Crystals that contain oxygen: Debye temperature, maximum zone-centre phonon frequency without LO shift and longitudinal speed of sound

Below are Debye temperature, maximum zone-centre phonon frequency without LO shift and longitudinal speed of sound of 13 crystals that contain oxygen. All values were calculated in VASP with PBE.

| crystal | structure | elastic Debye temperature (K) | max. phonon at Γ, no LO shift (cm⁻¹) | longitudinal speed of sound (km/s) |
|---|---|---|---|---|
| SnO2 | R32 | 149.22 | 811.0 | 3.139 |
| Ti2GeO6 | C2 | 287.92 | 939.8 | 3.336 |
| ZrO2 | I4_1/amd | 400.83 | 595.5 | 6.947 |
| BaSn2PbO6 | P4/mmm | 441.60 | 681.1 | 5.638 |
| TaSbO5 | Cmcm | 472.64 | 940.9 | 6.736 |
| YNbO4 | Cmmm | 542.51 | 763.5 | 7.303 |
| CsSe2O6 | Fd-3m | 545.43 | 507.5 | 6.489 |
| MgGeO3 | C2/m | 584.78 | 800.2 | 6.914 |
| Li2TaNbO6 | R-3 | 609.46 | 867.5 | 6.840 |
| AlCuO2 | R-3m | 610.29 | 730.6 | 7.422 |
| Li2NbVO6 | R-3 | 744.83 | 838.8 | 8.143 |
| SiCO4 | F-43m | 803.20 | 1284.8 | 11.297 |
| TiSiO4 | Cmmm | 926.33 | 826.6 | 10.173 |

In most cases a crystal with a higher Debye temperature also has a higher longitudinal speed of sound. The trend does not hold for CsSe2O6 and ZrO2. CsSe2O6 has the higher Debye temperature, 545.43 K against 400.83 K, but its longitudinal speed of sound is lower, 6.489 km/s against 6.947 km/s. Of all entries, TiSiO4 has the highest Debye temperature and SnO2 the lowest Debye temperature, at 926.33 K and 149.22 K. The calculations leave open whether every crystal here can be made. Some exist only on paper.